Crystals that contain silicon: elastic constant C13, density and elastic constant C12

For each of 9 crystals that contain silicon, the table gives elastic constant C13, density and elastic constant C12. The values come from calculations with PET-OMat-S, carried out in UPET.

```
crystal	C13 (GPa)	density (g/cm³)	C12 (GPa)
PtIrSi2 (P4/mmm)	171	13.1	192
Pd4Si3Ge (R3)	113	8.1	112
HfTiSi (R3m)	78	7.3	110
ZrCoNiSi2 (I-4m2)	138	6.4	106
ZrNbSiGe (R3m)	112	6.3	78
La2FeCoSi2 (P-4m2)	28	6.2	49
Ag2HgSiTe4 (I-42m)	32	6.1	32
YZn2Si2 (P-3m1)	54	4.7	41
Si9Ge2Sn3 (R3m)	50	3.8	36
```

The table shows a tendency for the elastic constant C12 to be higher in crystals whose density is higher. Against the trend, Ag2HgSiTe4, although its density (6.1 g/cm³) is higher than that of YZn2Si2 (4.7 g/cm³), has an elastic constant C12 of 32 GPa, which is lower than the 41 GPa of YZn2Si2. Of all entries, PtIrSi2 has the highest density, 13.1 g/cm³, and Si9Ge2Sn3 the lowest density, 3.8 g/cm³.